Calculated Young's modulus, mean nearest-neighbour distance, bulk modulus and longitudinal speed of sound of crystals of four elements

The table below collects the Young's modulus, mean nearest-neighbour distance, bulk modulus and longitudinal speed of sound of 11 crystals of four elements, all of them calculated with PET-OMat-S in UPET.

| crystal | Young's modulus (GPa) | mean nearest-neighbour distance (Å) | bulk modulus (GPa) | longitudinal speed of sound (km/s) |
|---|---|---|---|---|
| ZrHfTi2Si4 (P-1) | 225.96 | 2.5408 | 145 | 6.614 |
| TaNb4W2Mo3 (Amm2) | 186.36 | 2.7538 | 216 | 5.114 |
| Mg3ZnCd2Te6 (Cm) | 35.57 | 2.7673 | 35 | 3.398 |
| GaIn3SbAs3 (R3m) | 65.74 | 2.6341 | 47 | 3.927 |
| Al2Ga3InN6 (C2/m) | 274.40 | 2.0674 | 201 | 7.312 |
| Pt3IrSi2Ge2 (Pm) | 174.29 | 2.4622 | 168 | 4.458 |
| Hf3Ti3Cr2N8 (Immm) | 325.35 | 2.1115 | 247 | 6.815 |
| Si3Ge2PbC2 (P3m1) | 128.80 | 2.1751 | 87 | 5.424 |
| TiTaSi2Ge2 (C2) | 243.08 | 2.5986 | 145 | 5.991 |
| Ta6ZnBeGa2 (Amm2) | 234.42 | 2.5174 | 172 | 4.695 |
| Li2AlGaGe2 (Ima2) | 113.70 | 2.6040 | 61 | 5.676 |

Among these crystals the mean nearest-neighbour distance is largest for Mg3ZnCd2Te6, at 2.7673 Å, and smallest for Al2Ga3InN6, at 2.0674 Å. A tendency can be seen between the two properties, in that a higher Young's modulus usually comes with a smaller mean nearest-neighbour distance. Compare TiTaSi2Ge2 and Si3Ge2PbC2. Although the Young's modulus of TiTaSi2Ge2 is higher (243.08 GPa against 128.80 GPa), its mean nearest-neighbour distance (2.5986 Å) is larger than the 2.1751 Å of Si3Ge2PbC2.